Below you will find 13 crystals of space group R-3 that contain oxygen, together with their Debye temperature, elastic constant C33 and elastic constant C11. These numbers were calculated using the unnamed plane-wave code and PBEsol.

| crystal | elastic Debye temperature (K) | C33 (GPa) | C11 (GPa) |
|---|---|---|---|
| La2ZrPbO6 | 333.8 | 116 | 204.95 |
| Sr2LaRuO6 | 364.9 | 180 | 217.00 |
| Lu6AlGaO12 | 411.1 | 226 | 290.32 |
| In2O3 | 413.4 | 164 | 265.73 |
| La2MnNiO6 | 435.5 | 298 | 263.33 |
| MgHfO3 | 480.1 | 230 | 295.73 |
| ScInO3 | 517.2 | 234 | 300.74 |
| MnCoC2O6 | 541.2 | 135 | 222.19 |
| Ga2O3 | 576.6 | 252 | 368.75 |
| Li2TaNbO6 | 609.0 | 283 | 268.68 |
| ScGaO3 | 609.2 | 291 | 340.42 |
| MgGeO3 | 693.5 | 288 | 354.39 |
| Li2NbVO6 | 754.1 | 292 | 286.32 |

There is a tendency here: the higher the Debye temperature, the higher the elastic constant C33. It does not hold for every pair. Compare Ga2O3 with La2MnNiO6. Although Ga2O3 has the higher Debye temperature of the two (576.6 K and 435.5 K), its elastic constant C33 of 252 GPa is lower than the 298 GPa of La2MnNiO6. Comparing MnCoC2O6 with Lu6AlGaO12 gives another counter-example. Of the two, MnCoC2O6 has the higher Debye temperature, 541.2 K rather than 411.1 K, and yet the elastic constant C33 of MnCoC2O6, 135 GPa, is lower than the 226 GPa found for Lu6AlGaO12. The highest elastic constant C33 in this table is that of La2MnNiO6, 298 GPa, while the lowest is that of La2ZrPbO6, 116 GPa.